## Calculated maximum shift of a host atom and outward shift of the neighbours for point defects in crystals that contain carbon

Below are maximum shift of a host atom and outward shift of the neighbours for 8 point defects in crystals that contain carbon. Every value comes from r2SCAN calculations done in the unnamed plane-wave code.

```
crystal   crystal structure                                              defect  max. shift of a host atom (Å)  mean outward shift of neighbours (Å)
Ta2WMoC4               Amm2          Ta vacancy (site 1 of 2), cell of 23 atoms                          0.172                                 0.125
HfTiCN                  R3m                         C vacancy, cell of 63 atoms                          0.155                                 0.119
Ti3CN2                P-3m1                         N vacancy, cell of 23 atoms                          0.068                                 0.063
YbC6               P6_3/mmc                        Yb vacancy, cell of 55 atoms                          0.101                                -0.013
HfTi3CN3                R3m                 Ti-on-Hf antisite, cell of 32 atoms                          0.044                                -0.042
WMoC               P2_12_12  C vacancy (next to 4 Mo and 2 W), cell of 23 atoms                          0.064                                -0.052
Nb4P3C                 P3m1          Nb vacancy (site 6 of 8), cell of 47 atoms                          0.218                                -0.187
Si2Ge9C                P3m1          Ge vacancy (site 2 of 9), cell of 47 atoms                          0.429                                -0.204
```

Of all entries, the Ge vacancy in Si2Ge9C comes out with the largest maximum shift of a host atom (0.429 Å) and the Ti-on-Hf antisite in HfTi3CN3 with the smallest maximum shift of a host atom (0.044 Å). No clear relation between maximum shift of a host atom and outward shift of the neighbours shows up in this table. Among the 3 crystals that contain titanium, the mean maximum shift of a host atom comes to 0.089 Å, while the others have a mean of 0.197 Å.